For 13 magnesium vacancies in crystals that contain tin, we calculated outward shift of the neighbours, defect formation energy and maximum shift of a host atom with MACE-MPA-0 as implemented in MACE 0.3.16, and the results are collected below.

| crystal | crystal structure | defect | mean outward shift of neighbours (Å) | defect formation energy (eV) | max. shift of a host atom (Å) |
|---|---|---|---|---|---|
| MgCdSn2O6 | R3 | Mg vacancy, cell of 39 atoms | 0.10 | 7.8 | 0.174 |
| Mg4Si3SnN8 | P-4 | Mg vacancy (site 3 of 3), cell of 31 atoms | 0.02 | 5.1 | 0.274 |
| Mg2GeSnO6 | R3 | Mg vacancy (site 1 of 2), cell of 39 atoms | 0.11 | 7.5 | 0.190 |
| MgRuSn4 | I4/mcm | Mg vacancy, cell of 23 atoms | −0.07 | 0.6 | 0.113 |
| Mg2Sn3O8 | P6_3mc | Mg vacancy (4-fold site), cell of 25 atoms | 0.15 | 8.1 | 0.173 |
| MgSn2O4 | Imma | Mg vacancy, cell of 27 atoms | 0.33 | 3.3 | 0.368 |
| Na2MgSn | P6_3/mmc | Mg vacancy, +1.5% biaxial strain in the (0001) plane, cell of 31 atoms | 0.09 | 0.8 | 0.242 |
| Mg2SiSnN4 | I-4 | Mg vacancy (site 2 of 2), cell of 31 atoms | 0.08 | 5.9 | 0.127 |
| MgCdSiSnO6 | R3 | Mg vacancy, cell of 69 atoms | 0.14 | 6.2 | 0.248 |
| MgSnN2 | P3m1 | Mg vacancy, −2% biaxial strain in the (0001) plane, cell of 35 atoms | 0.01 | 6.7 | 0.068 |
| Mg14HfSn | Amm2 | Mg vacancy (site 7 of 7), cell of 31 atoms | −0.01 | 1.0 | 0.080 |
| Mg2Sn | P-62m | Mg vacancy (next to 8 Mg and 4 Sn), cell of 35 atoms | −0.05 | 0.4 | 0.210 |
| Mg4SnPbO8 | F-43m | Mg vacancy, cell of 27 atoms | 0.15 | 8.5 | 0.215 |

Looking at the defect formation energy, the Mg vacancy in Mg4SnPbO8 sits at the top with 8.5 eV, while the Mg vacancy in Mg2Sn is at the bottom with 0.4 eV. There is a clear tendency in the table for a larger outward shift of the neighbours to come with a higher defect formation energy. Look at the Mg vacancy in MgSn2O4 and the Mg vacancy in MgCdSn2O6 to see that the rule is not strict: the Mg vacancy in MgSn2O4 has a larger outward shift of the neighbours (0.33 Å against 0.10 Å), but a lower defect formation energy (3.3 eV against 7.8 eV). Averaged over the 6 crystals that contain oxygen, the defect formation energy is 6.9 eV, compared with 2.9 eV for the rest.

A note on conventions: the defects are neutral, and atoms are exchanged with the pure elements.